Below, the table shows the net spin moment per atom and formation energy of 12 crystals of four elements, as we calculate them with PBEsol in VASP.

| crystal | structure | net moment per atom (μB) | formation energy (eV/atom) |
|---|---|---|---|
| MgCdCuO3 | P3m1 | 0.10 | −1.34 |
| Lu2YTiO6 | R32 | 0.10 | −3.30 |
| Fe2PtRhB4 | Pm | 0.12 | −0.27 |
| Ba3Ta2CoO9 | P-3m1 | 0.20 | −2.84 |
| ZnFe2HgSb4 | P-3m1 | 0.27 | 0.04 |
| Ce2AsICl2 | P4mm | 0.30 | −1.58 |
| V3Mn3SnPb | P3m1 | 0.35 | 0.12 |
| KNaCoF4 | I4mm | 0.43 | −2.26 |
| LiNbMnO4 | P4_322 | 0.71 | −2.25 |
| YScMn2O6 | P-3m1 | 0.78 | −2.67 |
| CaFeBrO2 | C2/m | 0.78 | −1.92 |
| MnAgPtPb | F-43m | 1.07 | 0.12 |

Sorting the crystals by net spin moment per atom does not bring the formation energy into any clear order. Taking the 6 crystals that contain oxygen as one group, we obtain a mean formation energy of −2.39 eV/atom. The other crystals give −0.64 eV/atom.